## Results for films with (100) faces: band gap, mean nearest-neighbour distance and ionisation energy

Each of the 8 films with (100) faces below was calculated with LDA in CP2K 2026.2, and the table gives the resulting band gap, mean nearest-neighbour distance and ionisation energy.

```
crystal	crystal structure	film	band gap (eV)	mean nearest-neighbour distance (Å)	ionisation energy (eV)
Sc2AlN3(100)	C2/m	13.8 Å	0.4	2.06	4.338
Sn2SeS(100)	Pmn2_1	4.1 Å	0.7	2.64	5.031
Al2InSbAs2(100)	Imm2	4.2 Å	1.5	2.45	5.268
B3AsN2(100)	Imm2	7.1 Å	1.4	1.61	5.829
ZrO2(100)	P4_2/nmc	7.2 Å	3.3	2.00	6.165
BSbO4(100)	I-4	9.6 Å	2.5	1.52	6.699
TiSiO4(100)	Cmmm	15.6 Å	0.8	1.78	7.819
SiO2(100)	rutile	10.6 Å	4.9	1.73	9.061
```

Of the crystals in the table, SiO2(100) has the largest band gap, 4.9 eV, and Sc2AlN3(100) the smallest, 0.4 eV. Sorting by ionisation energy roughly sorts by band gap as well, in the same direction. TiSiO4(100) and Al2InSbAs2(100) go the other way. Although the ionisation energy of TiSiO4(100) is higher (7.819 eV versus 5.268 eV), its band gap of 0.8 eV is smaller than the 1.5 eV found for Al2InSbAs2(100). The 4 crystals that contain oxygen have a mean band gap of 2.9 eV, the others one of 1.0 eV.